# Comparing change in volume per atom and density of states near the Fermi level across point defects in crystals that contain tin

Here we look at 10 point defects in crystals that contain tin. For each one the table gives change in volume per atom and density of states near the Fermi level, calculated with HSE06 using the unnamed code.

```
crystal    crystal structure                      defect  change in volume (%)  DOS within 0.4 eV of the Fermi level (states/eV per atom)
Ti5Sn3              P6_3/mcm  Zr-doped, cell of 32 atoms                   0.9                                                      0.510
TaSn2                 I4/mcm  Al-doped, cell of 24 atoms                   0.5                                                      0.392
CoSn2                 I4/mcm                      25% Sb                   0.3                                                      0.361
CuPd2Sn                 Pmmm                    12.5% Au                   1.5                                                      0.335
In3Au4Sn3               P3m1  Ag-doped, cell of 30 atoms                   0.2                                                      0.324
AuSn               NiAs type  Ru-doped, cell of 32 atoms                  -2.0                                                      0.303
Au5Sn                    R32   W-doped, cell of 24 atoms                  -0.4                                                      0.301
RhSn2                 I4/mcm  In-doped, cell of 24 atoms                   0.0                                                      0.289
Pt2Sn3              P6_3/mmc                    16.7% Ga                  -3.3                                                      0.246
Pd9Sn2Bi              P4/mmm                    12.5% Cd                  -0.1                                                      0.189
```

Of all the crystals here, Zr-doped Ti5Sn3 has the highest density of states near the Fermi level, with 0.510 states/eV per atom. The lowest density of states near the Fermi level is found for Pd9Sn2Bi with 12.5% Cd, with 0.189 states/eV per atom. Compare the columns for change in volume per atom and density of states near the Fermi level. Where the change in volume per atom is larger, the density of states near the Fermi level is mostly higher too. Not every pair fits. Compare CuPd2Sn with 12.5% Au (change in volume per atom 1.5 %, density of states near the Fermi level 0.335 states/eV per atom) with Al-doped TaSn2 (change in volume per atom 0.5 %, density of states near the Fermi level 0.392 states/eV per atom). The change in volume per atom is larger for CuPd2Sn with 12.5% Au, and yet the density of states near the Fermi level is lower.